For this sheet I ran SevenNet-0 calculations in SevenNet on 10 films with (11-20) faces that contain sulfur. The table gives the resulting surface energy and mean nearest-neighbour distance.

<table>
<tr><th>crystal</th><th>crystal structure</th><th>film</th><th>surface energy (J/m²)</th><th>mean nearest-neighbour distance (Å)</th></tr>
<tr><td>TiS(11-20)</td><td>WC type</td><td>11.4 Å</td><td>1.04</td><td>2.436</td></tr>
<tr><td>KGdS2(11-20)</td><td>R-3m</td><td>4.0 Å</td><td>0.53</td><td>2.751</td></tr>
<tr><td>Sr2SO(11-20)</td><td>R-3m</td><td>3.9 Å</td><td>0.50</td><td>2.460</td></tr>
<tr><td>ScAgS2(11-20)</td><td>R3m</td><td>7.4 Å</td><td>0.48</td><td>2.466</td></tr>
<tr><td>NaBiSeS(11-20)</td><td>R3m</td><td>6.2 Å</td><td>0.47</td><td>2.698</td></tr>
<tr><td>LiAlS2(11-20)</td><td>R3m</td><td>7.5 Å</td><td>0.32</td><td>2.234</td></tr>
<tr><td>MgCdSeS(11-20)</td><td>P3m1</td><td>4.2 Å</td><td>0.31</td><td>2.453</td></tr>
<tr><td>Zn3CdHgS5(11-20)</td><td>R3m</td><td>7.8 Å</td><td>0.30</td><td>2.370</td></tr>
<tr><td>Zn4HgS5(11-20)</td><td>R3m</td><td>3.8 Å</td><td>0.26</td><td>2.299</td></tr>
<tr><td>GaCuS2(11-20)</td><td>P3m1</td><td>3.7 Å</td><td>0.19</td><td>2.221</td></tr>
</table>

In this table KGdS2(11-20) has the largest mean nearest-neighbour distance, 2.751 Å, and GaCuS2(11-20) the smallest, 2.221 Å. Crystals with a larger mean nearest-neighbour distance mostly have a higher surface energy as well. I note an exception in NaBiSeS(11-20) and TiS(11-20): NaBiSeS(11-20) has the larger mean nearest-neighbour distance (2.698 Å, against 2.436 Å for TiS(11-20)), while its surface energy of 0.47 J/m² is lower than the 1.04 J/m² of TiS(11-20). Although TiS(11-20) and MgCdSeS(11-20) have nearly equal mean nearest-neighbour distances, 2.436 Å and 2.453 Å, their surface energies of 1.04 J/m² and 0.31 J/m² are clearly different.